Volume per atom, Debye temperature, elastic constant C33 and elastic constant C12 for a set of crystals of space group R3

The values in the table below are the volume per atom, Debye temperature, elastic constant C33 and elastic constant C12 of 17 crystals of space group R3, calculated with PET-OMAD-S using UPET.

| crystal | volume per atom (Å³) | elastic Debye temperature (K) | C33 (GPa) | C12 (GPa) |
|---|---|---|---|---|
| Li2TaVSe6 | 20.3 | 202.72 | 73.71 | 25.81 |
| Cd6TeSe5 | 29.1 | 170.52 | 78.79 | 41.43 |
| Mg2ZrTiS6 | 19.7 | 381.48 | 113.43 | 58.87 |
| Ga7Sb3AsP3 | 23.7 | 305.99 | 126.31 | 37.65 |
| Li7SbO6 | 9.3 | 659.96 | 165.09 | 50.55 |
| Si13Ge | 20.2 | 534.73 | 168.97 | 53.91 |
| Li7NbO6 | 9.2 | 695.66 | 173.46 | 54.79 |
| Sc3Al2GaN6 | 12.4 | 589.62 | 202.67 | 118.34 |
| Li2TiMoO6 | 9.9 | 557.11 | 215.84 | 52.81 |
| Li2TiWO6 | 9.9 | 533.82 | 240.05 | 56.76 |
| Li2MoSnO6 | 10.4 | 601.09 | 243.58 | 53.54 |
| Ru4Si3Pb | 14.4 | 376.92 | 266.69 | 134.45 |
| Sc3Ga3WO12 | 10.8 | 426.86 | 309.67 | 92.24 |
| Ru4Si3Sn | 13.9 | 427.77 | 312.62 | 143.64 |
| Ru4Si3Ge | 13.2 | 439.53 | 333.49 | 134.39 |
| TaSi5C6 | 11.0 | 752.02 | 360.90 | 130.13 |
| Ru4Si3C | 12.3 | 472.04 | 411.41 | 160.57 |

Of all the crystals in the table, Ru4Si3C has the highest elastic constant C33, at 411.41 GPa, while Li2TaVSe6 has the lowest, at 73.71 GPa. The elastic constant C33 follows the elastic constant C12 fairly well, in the sense that crystals whose elastic constant C12 is higher mostly have a higher elastic constant C33 too. Mg2ZrTiS6 and Li2TiMoO6 go against the trend. With an elastic constant C12 of 58.87 GPa, Mg2ZrTiS6 lies above Li2TiMoO6 at 52.81 GPa, while its elastic constant C33 is lower, at 113.43 GPa against 215.84 GPa. If you separate out the 4 crystals that contain ruthenium, their mean elastic constant C33 is 331.05 GPa, against 190.19 GPa for the remaining ones. With each step down the group for the one element that changes, the elastic constant C33 decreases, as the series Ru4Si3Ge 333.49 GPa, Ru4Si3Sn 312.62 GPa, Ru4Si3Pb 266.69 GPa shows.